### Computed maximum gap near the Fermi level, substitution energy and change in volume per atom of point defects in crystals that contain sulfur

We report maximum gap near the Fermi level, substitution energy and change in volume per atom of 12 point defects in crystals that contain sulfur, all computed with PBEsol using Quantum ESPRESSO 7.5.

\begin{tabular}{lrrrrr}
\hline
crystal & crystal structure & defect & max. gap near the Fermi level (eV) & substitution energy (eV) & change in volume (\%) \\
\hline
Pb3SeS2 & I4/mmm & Cl-doped, cell of 30 atoms & 0.2 & -0.283 & 0.912 \\
Be5SO4 & R3m & Se-doped, cell of 40 atoms & 0.3 & 1.952 & 1.237 \\
Pb2TeS & R-3m & Cl-doped, cell of 28 atoms & 0.5 & -0.627 & 0.885 \\
MnS & R-3m & N-doped, cell of 28 atoms & 0.5 & 0.883 & -4.978 \\
SrPb3Se2S2 & R-3m & Ba-doped, cell of 32 atoms & 0.6 & 0.203 & 1.121 \\
CoAsS & P2\_13 & Se-doped, cell of 24 atoms & 0.8 & 0.460 & 0.453 \\
Ir2SbAsS2 & P2\_1 & Te-doped, cell of 24 atoms & 0.9 & 1.074 & 0.276 \\
CdS & zinc blende & Se-doped, cell of 32 atoms & 0.9 & 0.175 & 0.730 \\
CuCSN & P6\_3mc & Zn-doped, cell of 32 atoms & 1.1 & 1.380 & 1.057 \\
VTl3S4 & I-43m & N-doped, cell of 32 atoms & 1.5 & 2.604 & -2.717 \\
MgZn2S3 & R3m & Cu-doped, cell of 24 atoms & 2.0 & 1.797 & -1.029 \\
BPS4 & I-4 & Hg-doped, cell of 30 atoms & 2.1 & 2.254 & 5.450 \\
\hline
\end{tabular}

No clear trend links the change in volume per atom to the maximum gap near the Fermi level for these crystals. Hg-doped BPS4 has the largest change in volume per atom (5.450 %), N-doped MnS the smallest (-4.978 %).

Only neutral defects are considered, with atoms exchanged with the pure elements.